Calculated formation energy and minimum direct gap of crystals that contain hafnium

Below are 19 crystals that contain hafnium. Their formation energy and minimum direct gap come from r2SCAN calculations run in GPAW 26.7.0. The column for mean atomic mass is taken from the formula alone.

| crystal | structure | mean atomic mass (u) | formation energy (eV/atom) | minimum direct gap (eV) |
|---|---|---|---|---|
| HfGe5Pb4 | I-4 | 137.04 | 0.262 | 0.357 |
| Zr3HfSe8 | P1 | 90.33 | -1.462 | 1.056 |
| HfPbSO2 | P4/mmm | 89.95 | -2.183 | 1.808 |
| ZrHf2Pb3O9 | P4/mmm | 80.92 | -2.698 | 2.883 |
| ZrHf2Pb3O9 | Cm | 80.92 | -2.745 | 3.475 |
| Hf2N2O | C2/c | 80.20 | -2.401 | 2.546 |
| Sr2HfPbO6 | C2/m | 65.69 | -2.782 | 2.837 |
| HfWO5 | C2/m | 63.19 | -2.894 | 2.503 |
| Zr3HfS8 | C222 | 59.05 | -1.735 | 0.703 |
| HfNiO3 | R3c | 57.04 | -2.678 | 2.826 |
| HfMoN2O2 | C2/m | 55.74 | -1.737 | 1.219 |
| Zr2HfTiS8 | C2/m | 55.44 | -1.742 | 0.400 |
| Hf3Si3N8 | R3 | 52.27 | -1.286 | 3.194 |
| ZrHf2SiO8 | P2 | 50.36 | -3.396 | 4.237 |
| Sr2HfTiO6 | Pmm2 | 49.76 | -3.507 | 3.066 |
| Hf2TiSiO8 | Pm | 46.74 | -3.293 | 2.391 |
| Ca2HfO4 | Pbam | 46.09 | -3.512 | 4.402 |
| HfSi2SnO8 | P2 | 40.11 | -2.619 | 4.388 |
| HfSi7C8 | Pm | 29.45 | -0.220 | 2.219 |

In most cases a crystal whose minimum direct gap is larger than another's has a formation energy that is lower. One case against the tendency: Hf3Si3N8 has a minimum direct gap of 3.194 eV and Hf2TiSiO8 one of 2.391 eV, but the formation energy of Hf3Si3N8 (-1.286 eV/atom) is higher than that of Hf2TiSiO8 (-3.293 eV/atom). A further case is HfSi2SnO8 compared with HfWO5. Although HfSi2SnO8 has the larger minimum direct gap of the two, at 4.388 eV against 2.503 eV, it shows the higher formation energy, -2.619 eV/atom against -2.894 eV/atom. The mean minimum direct gap is 0.970 eV for the 3 crystals that contain sulfur and 2.725 eV for those that do not. No crystal here has a minimum direct gap above that of Ca2HfO4, which is 4.402 eV, and none has one below that of HfGe5Pb4, which is 0.357 eV.